Below are the minimum direct gap, volume per atom and formation energy for 12 crystals of space group P-4m2, calculated with TPSS as implemented in VASP.

\begin{tabular}{lrrr}
\hline
crystal & minimum direct gap (eV) & volume per atom (Å³) & formation energy (eV/atom) \\
\hline
AlInSbP & 0.25 & 27.7 & -0.1807 \\
Si3Sn & 0.54 & 23.7 & 0.1398 \\
Al2SbAs & 0.82 & 26.4 & -0.2751 \\
ZrGeO4 & 1.02 & 10.8 & -2.3522 \\
KYMgN2 & 1.62 & 22.0 & -0.6864 \\
YGaN2 & 1.64 & 14.8 & -0.8154 \\
HfSnN2F2 & 1.74 & 11.9 & -1.6284 \\
ZrTiO4 & 2.45 & 10.6 & -3.1638 \\
HfTiN2F2 & 2.46 & 10.7 & -2.1012 \\
AlBN2 & 3.14 & 8.2 & -1.0571 \\
ZrHfN2F2 & 3.73 & 11.5 & -2.3610 \\
ZrHfO4 & 4.44 & 11.2 & -3.5318 \\
\hline
\end{tabular}

On the whole, a larger volume per atom goes along with a higher formation energy in this set. This does not hold for ZrHfN2F2 and AlBN2: the volume per atom of ZrHfN2F2 is larger (11.5 Å³ compared with 8.2 Å³), but its formation energy is lower, −2.3610 eV/atom against −1.0571 eV/atom. The same happens with ZrHfO4 and HfTiN2F2, where ZrHfO4 has a larger volume per atom of 11.2 Å³ against 10.7 Å³ for HfTiN2F2 and still ends up with a lower formation energy, −3.5318 eV/atom as opposed to −2.1012 eV/atom. Looking at the volume per atom, the extremes are AlInSbP at 27.7 Å³ and AlBN2 at 8.2 Å³.